### Films that contain oxygen: ionisation energy and electron affinity

Listed below are ionisation energy and electron affinity of 10 films that contain oxygen. Every value was calculated with PBE using VASP. The crystal structures were relaxed beforehand with another method, PBEsol.

| crystal | crystal structure | film | ionisation energy (eV) | electron affinity (eV) |
|---|---|---|---|---|
| CsRbO2(100) | Imm2 | 10.5 Å | 1.97 | 1.08 |
| LaYO3(11-20) | P3m1 | 7.6 Å | 4.17 | 1.33 |
| CdPbO2(010) | P2_1/m | 4.0 Å | 4.98 | 2.74 |
| ScTaO4(001) | C2/m | 13.0 Å | 6.68 | 3.13 |
| LiGaO2(11-20) | R-3m | 8.7 Å | 5.94 | 3.31 |
| ZrGeO4(001) | I4_1/a | 7.9 Å | 7.48 | 3.53 |
| TiO2(001) | P4_2/mnm | 7.4 Å | 5.67 | 4.10 |
| SnSiO4(010) | Cmmm | 12.9 Å | 7.23 | 5.71 |
| In2O3(0001) | P3_121 | 7.4 Å | 6.76 | 5.96 |
| SnO2(0001) | P3_221 | 6.3 Å | 7.78 | 6.31 |

Crystals with a larger electron affinity mostly have a higher ionisation energy as well, though not without exceptions. TiO2(001) runs against this: its electron affinity is larger than that of ScTaO4(001) (4.10 eV against 3.13 eV), yet its ionisation energy, 5.67 eV, is lower than the 6.68 eV of ScTaO4(001). The ionisation energy is highest for SnO2(0001) (7.78 eV) and lowest for CsRbO2(100) (1.97 eV).